The table lists volume per atom and net spin moment per atom outside the frozen 4f shells for 13 crystals that contain germanium, calculated with PBE in VASP. Unlike the other columns, mean atomic mass follows directly from the formula.

| crystal | volume per atom (Å³) | net moment per atom, without frozen 4f (μB) | mean atomic mass (u) |
|---|---|---|---|
| Sm2Fe2MoGe4 (P2_1/c) | 17.79 | 0.44 | 88.76 |
| TbCo3Ni2Ge (P6_3/mmc) | 13.48 | 0.56 | 75.11 |
| Er3Cr2Si2Ge (Cmcm) | 19.31 | 0.57 | 91.82 |
| DyNi8Ge5 (Pmmn) | 13.95 | 0.00 | 71.09 |
| TmAl6Fe2Ge3 (P6/mmm) | 16.94 | 0.00 | 55.03 |
| HoCoGe (Pnma) | 17.29 | 0.00 | 98.83 |
| DyMn6Si2Ge4 (P6/mmm) | 14.11 | 0.86 | 64.52 |
| TbMn4Co5Ge4 (I4/mcm) | 13.51 | 0.87 | 68.85 |
| Pr2Ni12Pd9Ge6 (Fm-3m) | 14.96 | 0.00 | 82.06 |
| Nd2Mn3Ge3Sn2 (Ibam) | 20.08 | 0.17 | 90.86 |
| Pr3Ni2Au6Ge3 (Pnnm) | 20.04 | 0.00 | 138.56 |
| Pr2Ni3Si3Ge2 (Ibam) | 16.63 | 0.00 | 68.74 |
| Pr2Fe4Ge5 (Ibam) | 17.52 | 0.79 | 78.94 |

The mean atomic mass and the volume per atom tend to increase together across the table. TbCo3Ni2Ge and TmAl6Fe2Ge3 go against this: TbCo3Ni2Ge has the higher mean atomic mass (75.11 u against 55.03 u), yet its volume per atom is smaller, 13.48 Å³ against 16.94 Å³.